Data for films with (11-20) faces: band gap and surface energy

For 10 films with (11-20) faces, the band gap and surface energy were calculated with PBEsol, using GPAW 26.7.0. The values are given in the table below.

\begin{tabular}{lrrrr}
\hline
crystal & crystal structure & film & band gap (eV) & surface energy (J/m²) \\
\hline
Tl2BrCl(11-20) & R-3m & 4.5 Å & 3.55 & 0.111 \\
NaBeAs(11-20) & P6\_3/mmc & 7.6 Å & 1.59 & 0.928 \\
HgS(11-20) & wurtzite & 4.2 Å & 1.50 & 0.183 \\
BaCaS2(11-20) & R-3m & 6.3 Å & 1.42 & 0.829 \\
B2PN(11-20) & R3m & 5.8 Å & 1.08 & 0.191 \\
CdSiAs2(11-20) & R3m & 8.2 Å & 0.32 & 0.316 \\
HfAs(11-20) & P6\_3/mmc & 3.8 Å & 0.00 & 1.230 \\
LuZrHf2(11-20) & P-6m2 & 9.7 Å & 0.00 & 1.732 \\
Co2PBr(11-20) & P-6m2 & 4.8 Å & 0.00 & 0.765 \\
HfTaCN(11-20) & R3m & 9.5 Å & 0.00 & 3.189 \\
\hline
\end{tabular}

The highest surface energy in the table is found for HfTaCN(11-20) (3.189 J/m²), the lowest for Tl2BrCl(11-20) (0.111 J/m²). Crystals with a larger band gap mostly have a lower surface energy. An exception is found in NaBeAs(11-20) and B2PN(11-20): NaBeAs(11-20) has the larger band gap of the two (1.59 eV against 1.08 eV), yet its surface energy is higher than that of B2PN(11-20) (0.928 J/m² against 0.191 J/m²). BaCaS2(11-20) and CdSiAs2(11-20) constitute a further counterexample. The larger band gap is obtained for BaCaS2(11-20), at 1.42 eV compared with 0.32 eV for CdSiAs2(11-20). Nevertheless, the surface energy of BaCaS2(11-20) (0.829 J/m²) is higher than the 0.316 J/m² calculated for CdSiAs2(11-20). A mean surface energy of 2.050 J/m² is found for the 3 crystals that contain hafnium, compared with 0.475 J/m² for the rest.